## Computed shear modulus and elastic constant C11 across crystals of three elements

The table lists the shear modulus and elastic constant C11 of 15 crystals of three elements. All values were calculated with PET-OMat-S in UPET 0.3.1.

| crystal | shear modulus (GPa) | C11 (GPa) |
|---|---|---|
| Y2AlAg5 (R-3m) | 7.3 | 93 |
| CsSnCl3 (cubic perovskite) | 9.3 | 48 |
| MgCd2Te3 (I-4m2) | 12.6 | 56 |
| Sr2Zn5Cd5 (P-6m2) | 15.4 | 55 |
| Mg3HgS4 (P3m1) | 18.3 | 80 |
| LiErTa (P6_3/mmc) | 23.1 | 86 |
| BaZn2Ga2 (P4/nmm) | 25.0 | 79 |
| In5As3P2 (R3m) | 28.1 | 94 |
| Zn5Se2S3 (I-4m2) | 30.6 | 112 |
| GaIn4P5 (R3m) | 33.0 | 109 |
| NbZn2Fe (P4/mmm) | 51.6 | 199 |
| Nb3V3Ru2 (R3m) | 72.0 | 299 |
| NbMnP2 (P-3m1) | 90.3 | 182 |
| FeNi6Pt (Fm-3m) | 93.4 | 262 |
| ZrTaN2 (P-3m1) | 134.3 | 401 |

In most cases, where the elastic constant C11 is higher, the shear modulus is higher. The trend fails for Y2AlAg5 against Sr2Zn5Cd5. Elastic constant C11: 93 GPa and 55 GPa. Shear modulus: 7.3 GPa and 15.4 GPa. The shear modulus of Y2AlAg5 is lower despite the higher elastic constant C11.

Group 1: the 3 crystals that contain niobium, mean shear modulus 71.3 GPa. Group 2: all others, mean shear modulus 35.9 GPa. Top of the range in shear modulus: ZrTaN2, 134.3 GPa. Bottom: Y2AlAg5, 7.3 GPa.